This table holds 10 films with (100) faces. Its columns give the mean nearest-neighbour distance and surface energy. All values came from SevenNet-0 calculations in SevenNet.

| crystal | crystal structure | film | mean nearest-neighbour distance (Å) | surface energy (J/m²) |
|---|---|---|---|---|
| Al4CuRu(100) | P4/nmm | 8.3 Å | 2.455 | 1.036 |
| TiSiGe(100) | Fdd2 | 4.9 Å | 2.450 | 1.010 |
| K2MgCl4(100) | I4/mmm | 9.8 Å | 2.681 | 0.161 |
| Al3CoRu2(100) | Cmmm | 8.3 Å | 2.470 | 2.293 |
| FeCoPt(100) | Imm2 | 3.9 Å | 2.409 | 2.238 |
| Hg5TeSe4(100) | I-4m2 | 6.6 Å | 2.671 | 0.122 |
| NbW(100) | Cmmm | 11.2 Å | 2.724 | 3.228 |
| NiPdSi2(100) | Pmn2_1 | 3.4 Å | 2.269 | 0.983 |
| VNi3(100) | I4/mmm | 3.5 Å | 2.395 | 2.377 |
| Ga3SbS4(100) | I4/mmm | 5.5 Å | 2.439 | −0.053 |

NbW(100) had the highest surface energy in the table, 3.228 J/m². Ga3SbS4(100) had the lowest, −0.053 J/m². Knowing the mean nearest-neighbour distance did not help to predict the surface energy here. The two were not clearly related.